Listed are 7 films with (101) faces together with their density of states near the Fermi level and net spin moment per atom. The values were calculated in SIESTA 5.4.2 with PBE.

| crystal | crystal structure | film | DOS within 0.2 eV of the Fermi level (states/eV per atom) | net moment per atom (μB) |
|---|---|---|---|---|
| FeNi(101) | P4/mmm | 16.5 Å | 0.8 | 1.7 |
| CsMn2P2(101) | I4/mmm | 11.1 Å | 0.5 | 0.9 |
| CrSb2(101) | I4/mcm | 8.6 Å | 0.8 | 0.8 |
| NiPt(101) | P4/mmm | 13.0 Å | 1.6 | 0.6 |
| TlNi2SO(101) | – | 7 Å, O at the surface | 0.9 | 0.4 |
| CaFe2SbP(101) | – | 7 Å, Sb at the surface | 0.8 | 0.4 |
| Ca3Co6As4P2(101) | – | 11 Å, P at the surface | 0.7 | 0.1 |

Comparing the density of states near the Fermi level with the net spin moment per atom across the table reveals no evident trend.